## Calculated band gap and electron affinity of films with (010) faces that contain oxygen

The table lists 12 films with (010) faces that contain oxygen. For each, it gives the band gap and electron affinity. The values were calculated with PBE in GPAW 26.7.0 with local orbitals.

```
crystal         crystal structure    film  band gap (eV)  electron affinity (eV)
TaPO(010)                  P2_1/c   5.7 Å          0.146                   4.722
GePbO4(010)                  Cmmm   6.9 Å          0.370                   7.056
HfSnO4(010)                  Cmmm  10.4 Å          1.002                   5.980
SnSiO4(010)                  Cmmm  13.0 Å          1.244                   5.882
Na2ZnGeO4(010)               C2/m   7.6 Å          1.247                   3.049
GeSnO4(010)                P2_1/c   9.4 Å          1.379                   6.377
Ge2N2O(010)                Cmc2_1   8.8 Å          1.722                   4.709
CaV2O6(010)                  C2/m   3.7 Å          2.480                   4.657
Si3GeO8(010)                 Immm   9.1 Å          2.700                   4.943
TeO2(010)              P2_12_12_1   5.1 Å          2.928                   2.347
ZrHfO4(010)                  Pmmn   7.2 Å          3.416                   2.655
TiO2(010)                    Pnma   3.8 Å          3.462                   4.249
```

We saw a tendency in the table. Where the electron affinity was larger, the band gap was mostly smaller. The tendency failed for GeSnO4(010) and TaPO(010). GeSnO4(010) had a larger electron affinity (6.377 eV against 4.722 eV). But its band gap of 1.379 eV was larger than the 0.146 eV of TaPO(010). Among the crystals that contain tin, 3 in all, the electron affinity averaged 6.080 eV. The remaining crystals averaged 4.265 eV. By electron affinity, TaPO(010) and CaV2O6(010) were almost twins, with 4.722 eV and 4.657 eV. By band gap they were not, with 0.146 eV and 2.480 eV.